## Computed defect formation energy and gap between filled and empty levels of selected point defects in crystals that contain magnesium

We report calculated defect formation energy and gap between filled and empty levels for 13 point defects in crystals that contain magnesium. Calculations used PBE in GPAW.

```
crystal        crystal structure                                                                defect  defect formation energy (eV)  gap between filled and empty levels (eV)
Mg3Cd3Te2SeS3               P31m                                   Se-on-Te antisite, cell of 36 atoms                         -0.73                                     1.053
Mg3CdTe4                   P-43m                                   Cd-on-Mg antisite, cell of 32 atoms                          0.84                                     1.692
Mg2SnPb3S6                  P3m1                                      S interstitial, cell of 37 atoms                          1.04                                     0.026
Mg2Cd2SeS3                  Cmmm   Se vacancy, −1% biaxial strain in the (010) plane, cell of 31 atoms                          2.30                                     0.948
MgZn3O4                      R3m                                   Zn-on-Mg antisite, cell of 32 atoms                          2.35                                     0.958
MgCd3Te4                    P3m1                            Te vacancy (site 2 of 4), cell of 31 atoms                          2.43                                     0.906
Mg2Zn2CdO5                   R3m                     Cd-on-Mg antisite (site 2 of 2), cell of 30 atoms                          3.29                                     0.660
SrMg2As2                   P-3m1  As vacancy, −3% biaxial strain in the (0001) plane, cell of 29 atoms                          3.54                                     0.000
MgZn2O3                   Cmc2_1                            O vacancy (next to 4 Zn), cell of 23 atoms                          3.79                                     1.618
Mg3Zn4O7                     R3m                             O vacancy (site 1 of 7), cell of 41 atoms                          4.22                                     0.877
MgCdS2                      P3m1                                          Cd vacancy, cell of 35 atoms                          4.24                                     0.000
MgAlInO4                     R3m                   O vacancy (next to 1 Al and 3 Mg), cell of 27 atoms                          6.13                                     0.436
MgO                     wurtzite                                      O interstitial, cell of 37 atoms                          6.74                                     3.253
```

Gap between filled and empty levels and defect formation energy show no systematic correlation here. The highest defect formation energy is found for the O interstitial in MgO, the lowest defect formation energy for the Se-on-Te antisite in Mg3Cd3Te2SeS3. Defect energies are computed for neutral defects, using the pure elements as the reference for exchanged atoms.